Calculations with PBEsol, performed in the unnamed code, provide the shortest interatomic distance and band gap of the 9 crystals that contain oxygen gathered in the following table.

| crystal | shortest distance (Å) | band gap (eV) |
|---|---|---|
| TiO2 (anatase) | 1.93 | 2.11 |
| V2O3 (corundum) | 1.95 | 0.00 |
| Ga2O3 (R-3m) | 1.88 | 2.85 |
| Sr2RuO4 (I4/mmm) | 1.92 | 0.00 |
| Cu2O (Pn-3m) | 1.83 | 0.56 |
| SrZrO3 (P4mm) | 2.00 | 3.35 |
| TaO2 (CdI2 type) | 2.06 | 0.00 |
| SrZrO3 (I4/mcm) | 2.08 | 3.71 |
| AlBiO3 (cubic perovskite) | 1.88 | 1.54 |

There is no evident connection here between the shortest interatomic distance and the band gap.